### Calculated band gaps of crystals of two elements

We calculated the band gaps of 10 crystals of two elements with r2SCANh, using VASP, and collected the results in the table. Mean atomic masses were taken from the formulas, not from the calculations.

```
crystal    structure  mean atomic mass (u)  band gap (eV)
WSe2        P6_3/mmc                 113.9            1.6
PtS2       CdI2 type                  86.4            1.4
HfS2       CdI2 type                  80.9            1.9
SrO      zinc blende                  51.8            3.6
BeSe     zinc blende                  44.0            3.7
BAs      zinc blende                  42.9            2.0
SiS2            Ibam                  30.7            3.9
NaCl       CsCl type                  29.2            5.6
CaF2        fluorite                  26.0            9.0
NaH        rock salt                  12.0            5.1
```

Where the band gap is larger, the mean atomic mass is usually lower. Not every pair follows this. For WSe2 and PtS2 the band gap is 1.6 eV and 1.4 eV, and the mean atomic mass is 113.9 u and 86.4 u, so WSe2 has the larger band gap but the higher mean atomic mass. CaF2 has the largest band gap, 9.0 eV, and PtS2 the smallest, 1.4 eV.